The table below lists the calculated elastic constant C11, maximum zone-centre phonon frequency without LO shift, bulk modulus and elastic constant C33 of 18 crystals that contain tantalum, obtained with SevenNet-l3i5 in SevenNet.

```
crystal	C11 (GPa)	max. phonon at Γ, no LO shift (cm⁻¹)	bulk modulus (GPa)	C33 (GPa)
Li2TaNbSe6 (R3)	55	269.11	38	68.20
Ta2AlRu3 (P4/mmm)	268	371.10	253	382.91
Ba3Hf2TaO9 (P4/mmm)	309	625.25	162	299.78
TaCo2Rh (P4/mmm)	311	227.30	218	250.26
Ti3Ta3Al2C4 (P3m1)	319	645.45	184	281.77
TaCo2Cu (P4/mmm)	328	257.42	216	293.69
NaLaTa2O6 (P4/mmm)	351	674.78	187	381.75
Sr2CaTa3O9 (P4/mmm)	372	645.22	191	373.90
Zr3Ta2C5 (P-6m2)	375	709.20	243	555.28
ScTaSi2O8 (I-4m2)	402	1007.86	230	472.57
ZrTaN2 (P-6)	404	614.65	271	525.38
Zr2TaC2N (P-3m1)	423	580.72	253	403.88
Ta2V3C5 (P-6m2)	431	784.59	270	699.84
TiTa2Mo2C5 (I4/mmm)	462	714.22	294	525.15
TaMoC2 (P-6m2)	471	640.60	280	643.83
Ta2WN3 (R32)	473	523.49	311	790.06
TaNbCrC3 (I4mm)	542	764.98	307	579.75
Ta2Nb3N5 (P-6m2)	556	716.64	337	828.49
```

Next, set elastic constant C33 against bulk modulus. On the whole, the crystals with a higher elastic constant C33 are those with a higher bulk modulus. Ba3Hf2TaO9 runs against this trend. Its elastic constant C33 is higher than that of TaCo2Rh (299.78 GPa against 250.26 GPa), yet its bulk modulus is lower (162 GPa against 218 GPa). At the top of the range stands Ta2Nb3N5, with a bulk modulus of 337 GPa. At the bottom stands Li2TaNbSe6, with 38 GPa. Among the crystals, 4 contain nitrogen. Their mean bulk modulus is 293 GPa, while that of the others is 220 GPa.